# Table: band gap and electron affinity of films that contain nitrogen

Listed below are the band gap and electron affinity of 8 films that contain nitrogen, as calculated with PBE+D3(BJ) in SIESTA 5.4.2. All calculations start from structures relaxed beforehand with PBE.

| crystal | crystal structure | film | band gap (eV) | electron affinity (eV) |
|---|---|---|---|---|
| SiGeN2O(010) | Cm | 6.0 Å | 1.684 | 4.75 |
| Sn3N4(0001) | P6_3/m | 3.5 Å | 1.214 | 4.73 |
| Ga2InN3(010) | Cm | 10.0 Å | 0.884 | 4.27 |
| InAlN2(100) | Pna2_1 | 11.5 Å | 0.964 | 4.15 |
| Si3N4(0001) | P6_3/m | 7.3 Å | 1.768 | 3.88 |
| ZnSiN2(010) | Pna2_1 | 9.5 Å | 2.559 | 3.46 |
| AlN(10-10) | wurtzite | 13.5 Å | 2.747 | 2.84 |
| SrMg2N2(11-20) | P-3m1 | 3.6 Å | 0.681 | 1.87 |

The electron affinity is largest for SiGeN2O(010) (4.75 eV) and smallest for SrMg2N2(11-20) (1.87 eV). In this table, the electron affinity and the band gap show no clear relation.